The following table gives the elastic constant C11 and maximum zone-centre phonon frequency without LO shift of 10 crystals of three elements, as calculated with PET-OMat-S+D3(BJ) in UPET.

| crystal | C11 (GPa) | max. phonon at Γ, no LO shift (cm⁻¹) |
|---|---|---|
| HgPbI4 (P3m1) | 21 | 129.0 |
| Zn2HgTe3 (P3m1) | 70 | 186.4 |
| HgICl (P-4m2) | 34 | 208.3 |
| BiSb3Se6 (R3m) | 80 | 209.3 |
| Ga3In2Sb5 (I-4m2) | 81 | 215.3 |
| Hg7Se2S5 (R3m) | 79 | 278.3 |
| Cu2GeCl6 (R-3) | 55 | 292.0 |
| Zn5Te3S2 (R3m) | 93 | 318.8 |
| Al3Ga5S8 (P3m1) | 108 | 455.6 |
| LaClO (P4/nmm) | 129 | 456.4 |

The highest maximum zone-centre phonon frequency without LO shift in the table was found for LaClO (456.4 cm⁻¹), the lowest for HgPbI4 (129.0 cm⁻¹). A tendency was apparent for the elastic constant C11 to be higher in crystals whose maximum zone-centre phonon frequency without LO shift was higher. An exception to this tendency was Cu2GeCl6: its maximum zone-centre phonon frequency without LO shift was higher than that of BiSb3Se6 (292.0 cm⁻¹ against 209.3 cm⁻¹), yet its elastic constant C11 was lower (55 GPa against 80 GPa). A mean maximum zone-centre phonon frequency without LO shift of 200.5 cm⁻¹ was found for the 4 crystals that contain mercury, and one of 324.6 cm⁻¹ for the rest. With values of maximum zone-centre phonon frequency without LO shift of 208.3 cm⁻¹ and 209.3 cm⁻¹, HgICl and BiSb3Se6 were almost alike in this respect, yet their elastic constant C11 was clearly different: 34 GPa for HgICl and 80 GPa for BiSb3Se6.